## Computed density of states near the Fermi level and Fermi velocity of crystals of three elements

For 17 crystals of three elements, density of states near the Fermi level and Fermi velocity were calculated with rev-vdW-DF2 in CP2K. The table sums up what came out. We did not relax the structures in this step. That had already been done with PBEsol. Mean atomic mass is listed for reference only. It comes from the formula, not from the calculations.

```
crystal            DOS within 0.2 eV of the Fermi level (states/eV per atom)  mean Fermi velocity (×10⁵ m/s)  mean atomic mass (u)
Li2CuSn (F-43m)                                                          0.3                          10.191                    49
Sc2CuSn (F-43m)                                                          1.9                           1.474                    68
Ti2SiC (P-6m2)                                                           0.4                           4.133                    34
Ti2ZnPd (P4/mmm)                                                         1.0                           2.746                    67
ZrHfN2 (P4/mmm)                                                          0.3                          10.552                    74
ZnCd2Pt (P4/mmm)                                                         0.3                           9.706                   121
HfNbN2 (P4/mmm)                                                          0.4                           8.784                    75
TaNbRu2 (P4/mmm)                                                         0.9                           4.012                   119
TiInAg2 (Heusler)                                                        0.6                           3.788                    95
HfTaC2 (R-3m)                                                            0.3                           7.578                    96
PtTeSe (P3m1)                                                            0.3                           5.331                   134
HfCo2Si (P4/mmm)                                                         0.7                           3.032                    81
TaVGe (P3m1)                                                             0.7                           3.206                   102
Li2CdAg (F-43m)                                                          0.3                           9.647                    59
TaNbC2 (R3m)                                                             0.4                           5.438                    74
TaVN (P3m1)                                                              0.5                           4.723                    82
LiAuSn2 (P-3m1)                                                          0.3                          10.005                   110
```

In most cases a higher Fermi velocity goes along with a lower density of states near the Fermi level. Compare HfNbN2 with PtTeSe: HfNbN2 has the higher Fermi velocity, 8.784 ×10⁵ m/s against 5.331 ×10⁵ m/s, and still its density of states near the Fermi level is higher, 0.4 states/eV per atom against 0.3 states/eV per atom. The highest Fermi velocity in the table belongs to ZrHfN2, at 10.552 ×10⁵ m/s, and the lowest to Sc2CuSn, at 1.474 ×10⁵ m/s. The 3 crystals that contain lithium have a mean Fermi velocity of 9.948 ×10⁵ m/s, against 5.322 ×10⁵ m/s for the rest.